The table lists 10 point defects in crystals that contain tin with their change in volume per atom and distance to the site's neighbours, all calculated with PBEsol in VASP 6.6.1.

| crystal | crystal structure | defect | change in volume (%) | mean distance to neighbours (Å) |
|---|---|---|---|---|
| MgSnSb2 | R3m | 14.3% Cu | -2.37 | 2.4979 |
| Si3Sn | R3m | P-doped, +3% biaxial strain in the (0001) plane, cell of 28 atoms | -0.69 | 2.5307 |
| CdSnO3 | R32 | Nb-doped, cell of 40 atoms | 0.76 | 2.0124 |
| Ni3Cu3Sn2 | P-6m2 | 16.7% Co | -1.16 | 2.6244 |
| Si4Ge3Sn3 | R3m | 8.33% P | -0.17 | 2.5099 |
| NaSn5 | P-42_1m | Al-doped, cell of 24 atoms | -0.86 | 3.2351 |
| Sn2Sb2Te5 | Cm | Cl-doped, cell of 36 atoms | 0.11 | 3.1120 |
| IrSn2 | fluorite | 6.25% Sb | 0.15 | 2.7313 |
| Hf2CoAuSn2 | R3m | Pt-doped, cell of 24 atoms | 1.90 | 2.7200 |
| AuSn4 | Ccce | 25% Pt | -1.25 | 2.7964 |

No crystal here has a change in volume per atom above that of Pt-doped Hf2CoAuSn2, which is 1.90 %, and none has one below that of MgSnSb2 with 14.3% Cu, which is -2.37 %. There is no clear connection here between the distance to the site's neighbours and the change in volume per atom. With a distance to the site's neighbours of 2.4979 Å for MgSnSb2 with 14.3% Cu and 2.5099 Å for Si4Ge3Sn3 with 8.33% P, the two are close in distance to the site's neighbours. Their changes in volume per atom, -2.37 % and -0.17 %, are not.